This entry covers 15 crystals that contain sulfur. Their density and band gap come from optPBE-vdW calculations run in VASP 6.6.1. The column for the mean atomic mass is taken from the formula rather than from the calculations.

```
crystal    structure  density (g/cm³)  band gap (eV)  mean atomic mass (u)
SiS2            Ibam             2.00            2.7                    31
Ti3SeS5           R3             3.45            0.0                    43
CrCoCuS4        P222             3.46            0.0                    43
ZnS         wurtzite             3.96            2.0                    49
ZnS              R3m             3.96            2.0                    49
Ga2TeS2       I4_1md             4.12            2.0                    66
NbS2             R3m             4.29            0.0                    52
ScGe2BiS5        R3m             4.31            0.2                    62
Sn2SeS3         R-3m             4.51            0.6                    69
CuInS2         P-4m2             4.53            0.0                    61
CuInS2         I-42d             4.54            0.0                    61
Nb3SeS5           R3             4.64            0.0                    58
TaNbS4            Pm             5.47            0.0                    67
Zr5Se3S           Cm             6.08            0.0                    81
TaS2             R3m             6.67            0.0                    82
```

In general, where the density is higher, the mean atomic mass is higher too, with some exceptions. Nb3SeS5 and Ga2TeS2 go against this: Nb3SeS5 has a density of 4.64 g/cm³ and Ga2TeS2 one of 4.12 g/cm³, but the mean atomic mass is 58 u for Nb3SeS5 and 66 u for Ga2TeS2, so that of Nb3SeS5 is lower. Compared with Nb3SeS5, Ga2TeS2 has heavier atoms, yet it is less dense. That is because each of its atoms has more space, 26.7 Å³ against 20.6 Å³. Density is mean atomic mass over volume per atom, and here the volume term wins. Of all the crystals listed, TaS2 comes out with the highest density (6.67 g/cm³), while SiS2 has the lowest (2.00 g/cm³).